### Properties of crystals of space group C2/m: Debye temperature, Poisson's ratio and maximum zone-centre phonon frequency without LO shift

This table contains Debye temperature, Poisson's ratio and maximum zone-centre phonon frequency without LO shift of 18 crystals of space group C2/m, computed at the PET-OMat-S level with UPET 0.3.1.

```
crystal	elastic Debye temperature (K)	Poisson's ratio	max. phonon at Γ, no LO shift (cm⁻¹)
Ta5MoC6	549	0.26	673
Li2AlGaO4	703	0.26	623
ZrMo3N4	507	0.34	612
Ta2Nb3N5	434	0.36	590
Al2NiS4	414	0.31	399
YGaInP3	308	0.31	319
Fe2Ni3	437	0.30	283
CoNi6	492	0.29	281
CoNi2Ru	469	0.28	263
CoNi2Pt	394	0.28	256
Ni2Cu3	409	0.32	252
Ni4Pt3	325	0.34	249
Ta2W2Mo3	335	0.33	229
FeCo2Te4	280	0.15	219
Pb3Se2S	189	0.29	193
AgAuPd2	235	0.36	188
CuAu4	128	0.44	180
TaAg5	209	0.37	164
```

The highest Debye temperature in the table is found for Li2AlGaO4 (703 K), the lowest for CuAu4 (128 K). In general, the Debye temperature is higher where the maximum zone-centre phonon frequency without LO shift is higher. Not all crystals follow this pattern. For YGaInP3, the maximum zone-centre phonon frequency without LO shift is 319 cm⁻¹ and thus higher than the 252 cm⁻¹ of Ni2Cu3, while the Debye temperature of YGaInP3 (308 K) is lower than that of Ni2Cu3 (409 K).